The table lists minimum optical phonon frequency and minimum direct gap for 6 crystals of space group R-3m that contain sulfur, calculated with rev-vdW-DF2 in VASP.

| crystal | min. optical phonon at Γ (cm⁻¹) | minimum direct gap (eV) |
|---|---|---|
| Bi2S3 | 41.8 | 0.571 |
| InS | 45.0 | 0.588 |
| NaSbS2 | 71.0 | 1.195 |
| GaS | 73.6 | 1.379 |
| AlS | 87.8 | 2.502 |
| BS | 203.4 | 3.183 |

At the top in minimum direct gap stands BS with 3.183 eV, at the bottom Bi2S3 with 0.571 eV. Here the minimum direct gap follows the minimum optical phonon frequency strictly: the two rankings agree for every crystal.